Calculated net spin moments per atom of crystals of space group C2

We calculated the net spin moments per atom of 6 crystals of space group C2 with PBE. The calculations used Quantum ESPRESSO 7.5. The table gives the results. The crystal structures were relaxed with PBEsol beforehand. The mean atomic mass is not a calculated result. It follows from the formula.

| crystal | mean atomic mass (u) | net moment per atom (μB) |
|---|---|---|
| V2FeCuO7 | 30 | 0.450 |
| V2MnCuS7 | 40 | 0.368 |
| Ta2FeCuO7 | 54 | 0.424 |
| CoNiCu | 60 | 0.747 |
| Co4Rh3Ru5 | 87 | 0.385 |
| V2MnCuTe7 | 101 | 0.407 |

No clear trend connects the net spin moment per atom with the mean atomic mass in this set. For net spin moment per atom, CoNiCu stands at the top with 0.747 μB. V2MnCuS7 stands at the bottom with 0.368 μB.